## Calculated volume per atom and formation energy of crystals that contain copper

For 14 crystals that contain copper we tabulate the volume per atom and formation energy. These are computed results, obtained with PBE+D3(BJ) using VASP. The mean atomic mass in the table is not a calculated result. It follows directly from the chemical formula.

| crystal | mean atomic mass (u) | volume per atom (Å³) | formation energy (eV/atom) |
|---|---|---|---|
| GaCuCl2F2 (P4mm) | 40.4 | 15.970 | −1.26 |
| CuCl (wurtzite) | 49.5 | 19.006 | −0.39 |
| CdCuSnO3 (P4mm) | 57.1 | 13.683 | −0.88 |
| Cu2Sb2S5 (P-3m1) | 59.0 | 18.745 | −0.23 |
| Cu2WS4 (P-42m) | 62.7 | 20.938 | −0.45 |
| Sr2CdCu2Bi2O8 (I4/mmm) | 64.0 | 14.381 | −1.43 |
| Ga2Cu2Se3S (P3m1) | 66.9 | 20.477 | −0.18 |
| CdCu2SnSe4 (C2) | 84.3 | 20.125 | −0.21 |
| Cu3BiP (Pmm2) | 86.1 | 17.485 | 0.17 |
| InCu (P3m1) | 89.2 | 18.124 | 0.25 |
| CuSbTe2 (Pmn2_1) | 110.1 | 24.261 | 0.09 |
| LaCuBi2Se5 (P3m1) | 112.8 | 26.858 | −0.70 |
| Cu2BiSbTe4 (P2_1/m) | 121.0 | 28.551 | −0.04 |
| In2Cu2Au3SnBi (P3m1) | 141.7 | 21.938 | 0.02 |

The largest volume per atom in the table belongs to Cu2BiSbTe4, at 28.551 Å³, and the smallest to CdCuSnO3, at 13.683 Å³. There is a tendency, rather than a strict rule, for a larger volume per atom to accompany a higher mean atomic mass. One case running against this is Cu2WS4, whose volume per atom (20.938 Å³) exceeds that of InCu (18.124 Å³) while its mean atomic mass (62.7 u) is lower than that of InCu (89.2 u). The 3 crystals that contain cadmium have a mean volume per atom of 16.063 Å³, the others a mean of 21.123 Å³.

Whether all of these crystals can be made is not something these calculations reveal, and some exist only on paper.